I calculated the work function and mean nearest-neighbour distance for 13 films that contain aluminium with PBEsol, using Quantum ESPRESSO, and list the results below.

```
crystal	crystal structure	film	work function (eV)	mean nearest-neighbour distance (Å)
AlGaBP3(010)	Imm2	5.4 Å	5.2	2.164
BaAl2In2(010)	Imm2	9.5 Å	3.7	2.915
CrAl2FeGe2(001)	P-4m2	17.2 Å	4.5	2.511
NaAlGe(100)	P4/nmm	8.3 Å	3.3	2.724
Zr2ZnAl2Ni(010)	C2/m	5.7 Å	4.2	2.557
YAl3Ni(010)	Pnma	6.0 Å	4.1	2.497
Al4CuRh(101)	–	8 Å, Rh at the surface	4.7	2.446
TiAl3(100)	I4/mmm	5.7 Å	4.4	2.698
AlNiCuRh(110)	Pmm2	4.3 Å	5.0	2.498
AlCo3(111)	Cu3Au type	8.1 Å	4.9	2.415
AlCo(001)	P2_13	11.4 Å	4.6	2.359
AlMoGe(001)	–	8 Å, Al at the surface	3.4	2.608
Al2CoNi(001)	P2_1	13.7 Å	4.5	2.368
```

The work function is largest for AlGaBP3(010) and smallest for NaAlGe(100). Crystals with a larger work function mostly have a smaller mean nearest-neighbour distance. AlNiCuRh(110) and Al2CoNi(001) go against this: AlNiCuRh(110) has the larger work function of the two (5.0 eV against 4.5 eV), yet its mean nearest-neighbour distance is larger (2.498 Å against 2.368 Å).